## Calculated maximum gap near the Fermi level, maximum shift of a host atom, defect formation energy and outward shift of the neighbours of oxygen vacancies

So far I have finished 20 oxygen vacancies. The table shows their maximum gap near the Fermi level, maximum shift of a host atom, defect formation energy and outward shift of the neighbours, all calculated with PBEsol in the unnamed plane-wave code.

```
crystal       crystal structure                                                                defect  max. gap near the Fermi level (eV)  max. shift of a host atom (Å)  defect formation energy (eV)  mean outward shift of neighbours (Å)
Ag2CO3                   P2_1/m                             O vacancy (3-fold site), cell of 35 atoms                               0.872                          0.418                          3.79                                 -0.30
InAgSe2O8                  C2/m                             O vacancy (site 1 of 3), cell of 35 atoms                               0.816                          0.425                          0.98                                 -0.19
ScZn3GaO6                   R3m                             O vacancy (site 1 of 6), cell of 32 atoms                               1.939                          0.133                          4.08                                 -0.13
ZrTi3O8                      Pm                             O vacancy (site 2 of 8), cell of 23 atoms                               2.664                          0.406                          6.20                                 -0.11
GaInCu2O4                  Pmma             O vacancy (next to 1 Cu, 2 Ga and 1 In), cell of 31 atoms                               0.855                          0.808                          3.66                                 -0.09
Mg5Cd2O7                   C2/m                             O vacancy (site 4 of 4), cell of 41 atoms                               2.020                          0.731                          4.20                                 -0.08
Sc3Zn2InO8                   Cm                             O vacancy (site 5 of 8), cell of 27 atoms                               1.503                          0.302                          4.22                                 -0.07
Lu3GaO6                     R-3                             O vacancy (site 1 of 2), cell of 39 atoms                               2.741                          0.597                          5.81                                 -0.06
Mg5Zn2O7                   C2/m                   O vacancy (next to 3 Mg and 3 Zn), cell of 55 atoms                               2.290                          0.412                          5.19                                 -0.06
Ti3PbO8                    Cmmm                   O vacancy (next to 1 Pb and 2 Ti), cell of 23 atoms                               1.598                          0.870                          1.50                                 -0.04
Mg2ZnCdO4                  Pmm2                             O vacancy (site 1 of 4), cell of 31 atoms                               1.606                          0.308                          4.54                                 -0.02
SrHfO3                     Pnma                             O vacancy (site 1 of 2), cell of 39 atoms                               2.790                          0.057                          6.76                                  0.00
GeSn3O8                    C2/m                             O vacancy (site 1 of 3), cell of 35 atoms                               1.117                          0.395                          4.05                                  0.02
LaScO3                     Pnma                             O vacancy (5-fold site), cell of 39 atoms                               2.948                          0.064                          6.54                                  0.03
LaTaO4                     C2/c                             O vacancy (4-fold site), cell of 23 atoms                               2.516                          0.120                          6.01                                  0.03
MgMnTeO6                   P312                                           O vacancy, cell of 26 atoms                               0.866                          0.263                          2.82                                  0.06
Ti3GeO8                    C2/m                             O vacancy (site 1 of 3), cell of 47 atoms                               1.084                          0.301                          3.94                                  0.08
Li4Cd2SiGeO8                 Pm                             O vacancy (site 4 of 6), cell of 31 atoms                               2.478                          0.357                          3.62                                  0.09
CaCdBi4O12                   Pm                             O vacancy (site 2 of 8), cell of 35 atoms                               0.384                          0.330                          0.91                                  0.10
Na3VO4                    I-42m  O vacancy, +2.4% biaxial strain in the (001) plane, cell of 31 atoms                               2.248                          0.221                          5.05                                  0.19
```

On the whole, a higher defect formation energy is mostly found in the crystals whose maximum gap near the Fermi level is larger. The trend does not hold for the O vacancy in Li4Cd2SiGeO8 and the O vacancy in Sc3Zn2InO8. Although the maximum gap near the Fermi level of the O vacancy in Li4Cd2SiGeO8 is larger (2.478 eV compared with 1.503 eV), its defect formation energy of 3.62 eV is lower than the 4.22 eV of the O vacancy in Sc3Zn2InO8. I compared the O vacancy in LaTaO4 and the O vacancy in Li4Cd2SiGeO8, whose maximum gap near the Fermi level is almost the same at 2.516 eV and 2.478 eV. Their defect formation energy, however, is clearly different, 6.01 eV for the first and 3.62 eV for the second.

The defect energies are for atoms exchanged with the pure elements, and all defects are neutral.